The following table summarizes the effective hole mass and minimum direct gap of 13 crystals that contain gallium, as calculated with GPAW at the TASK level. The atomic positions and cell parameters had been optimized with r2SCAN before these calculations were performed.

| crystal | structure | hole mass (mₑ) | minimum direct gap (eV) |
|---|---|---|---|
| GaBSb2 | P-4m2 | 0.099 | 0.35 |
| GaAuHg2Se3S | Cm | 0.156 | 0.50 |
| Ga2CdSnAs4 | I-42m | 0.108 | 0.71 |
| Ga2CdGeAs4 | I-42m | 0.160 | 0.93 |
| GaBAs2 | P-4m2 | 0.174 | 1.33 |
| Al2GaInSb4 | P-4m2 | 0.166 | 1.33 |
| Ga2CdSiAs4 | I-42m | 0.178 | 1.34 |
| Al4GaP4N | Imm2 | 0.440 | 1.43 |
| YGaIn2N4 | Pm | 1.922 | 1.61 |
| GaP | wurtzite | 0.312 | 2.33 |
| GaN | wurtzite | 0.428 | 3.09 |
| GaAgSiSe4 | I-4 | 1.611 | 3.10 |
| GaBN2 | P-4m2 | 0.486 | 4.64 |

On the whole, crystals with a larger effective hole mass are found to have a larger minimum direct gap. A deviation is observed for Al4GaP4N compared with GaP. Its effective hole mass is larger (0.440 mₑ against 0.312 mₑ), but its minimum direct gap (1.43 eV) is smaller than that of GaP (2.33 eV). A steady decrease of the effective hole mass is observed down the group in the series Ga2CdSiAs4 0.178 mₑ, Ga2CdGeAs4 0.160 mₑ, Ga2CdSnAs4 0.108 mₑ.